The table lists lattice parameter a and density for 12 crystals with the bcc structure. All values were calculated with revPBE+D3(BJ) in VASP 6.6.1.

```
crystal	a (Å)	density (g/cm³)
K	5.21	0.92
V	2.93	6.76
Se	3.36	6.89
Sn	3.72	7.67
Zn	3.04	7.73
Nb	3.24	9.09
Mo	3.12	10.54
Bi	3.90	11.73
Pd	3.07	12.17
Ta	3.27	17.13
Au	3.24	19.22
W	3.15	19.49
```

The density of W is 19.49 g/cm³, the highest here. The density of K is 0.92 g/cm³, the lowest here. The density does not follow the lattice parameter a in any clear way in these data. Compare Nb with Ta. Lattice parameter a: 3.24 Å and 3.27 Å, nearly the same. Density: 9.09 g/cm³ and 17.13 g/cm³, clearly different.